For 18 crystals of space group P4/mmm, the Young's modulus and Poisson's ratio were calculated with PBEsol using VASP, and the results are given below. Mean atomic masses were taken from the formulas and did not come from the calculations.

| crystal | Young's modulus (GPa) | Poisson's ratio | mean atomic mass (u) |
|---|---|---|---|
| FeAuPt2 | 208.6 | 0.35 | 160.7 |
| Ta2VMo3 | 208.1 | 0.36 | 116.8 |
| SrLa | 23.4 | 0.31 | 113.3 |
| Nb5WMo4 | 233.8 | 0.34 | 103.2 |
| NbCu2Ir | 143.1 | 0.39 | 103.1 |
| ZnAg | 66.7 | 0.40 | 86.6 |
| HfTeF2 | 106.7 | 0.30 | 86.0 |
| NiPd | 216.7 | 0.33 | 82.6 |
| BaZrSeO2 | 155.5 | 0.26 | 67.9 |
| Co3Cu | 238.2 | 0.32 | 60.1 |
| Rb2Sn2O5 | 96.8 | 0.31 | 54.3 |
| Nb2CN | 479.2 | 0.26 | 53.0 |
| BaSrZr2O6 | 239.2 | 0.26 | 50.3 |
| K2PdCl4 | 20.8 | 0.25 | 46.6 |
| SrHfAl2O6 | 344.8 | 0.22 | 41.6 |
| Y2Sc5GaN8 | 332.6 | 0.22 | 36.5 |
| Li2MgAg | 40.6 | 0.31 | 36.5 |
| Li5MoP2N | 141.2 | 0.23 | 23.0 |

The highest Young's modulus was found for Nb2CN, at 479.2 GPa. The lowest Young's modulus belonged to K2PdCl4, at 20.8 GPa. No clear relation between Poisson's ratio and Young's modulus was seen in this table. The mean Young's modulus was 317.7 GPa for the 3 crystals that contain nitrogen, and 156.2 GPa for the rest. Calculations of this kind did not show whether all of these crystals can be made, and some exist only on paper.